**Effective hole mass and band gap of crystals of space group P2_1/m**

The table lists the effective hole mass and band gap of 6 crystals of space group P2_1/m, calculated with rVV10 in VASP 6.6.1.

| crystal | hole mass (mₑ) | band gap (eV) |
|---|---|---|
| PbSeO3 | 2.12 | 2.712 |
| CrMoO6 | 2.09 | 1.362 |
| WMoO6 | 1.76 | 1.346 |
| ZnGeO2 | 1.24 | 1.020 |
| ThSe3 | 2.05 | 0.947 |
| WMoTeS3 | 0.97 | 0.521 |

Of all entries, PbSeO3 has the largest effective hole mass (2.12 mₑ) and WMoTeS3 the smallest (0.97 mₑ). Where the effective hole mass is larger, the band gap is mostly larger too. Compare ThSe3 and WMoO6: the effective hole mass is 2.05 mₑ for ThSe3 and 1.76 mₑ for WMoO6, while the band gap is 0.947 eV and 1.346 eV. So the crystal with the larger effective hole mass here has the smaller band gap.